Calculated with PBE in CP2K, the formation energies of 14 crystals of space group Fd-3m are collected in the table below. The mean atomic mass column is derived from each formula rather than computed.

| crystal | formation energy (eV/atom) | mean atomic mass (u) |
|---|---|---|
| Sn3N4 | 0.332 | 59 |
| In2CO | 0.121 | 64 |
| CoRh | 0.053 | 81 |
| CsSb2Se6 | −0.149 | 94 |
| LiZn | −0.215 | 36 |
| CsW2Se6 | −0.245 | 108 |
| MnTe2 | −0.254 | 103 |
| CsMo2Se6 | −0.277 | 89 |
| In3Te4 | −0.369 | 122 |
| CsW2S6 | −0.503 | 77 |
| HfWC2 | −0.553 | 97 |
| CsAlS2 | −1.111 | 56 |
| SrSnSe2 | −1.186 | 91 |
| RbW2O6 | −2.202 | 61 |

Sn3N4 has the highest formation energy, 0.332 eV/atom, while RbW2O6 has the lowest, −2.202 eV/atom. No clear link between the formation energy and the mean atomic mass appears in these data. The 4 crystals that contain tungsten have a mean formation energy of −0.876 eV/atom, the others one of −0.305 eV/atom.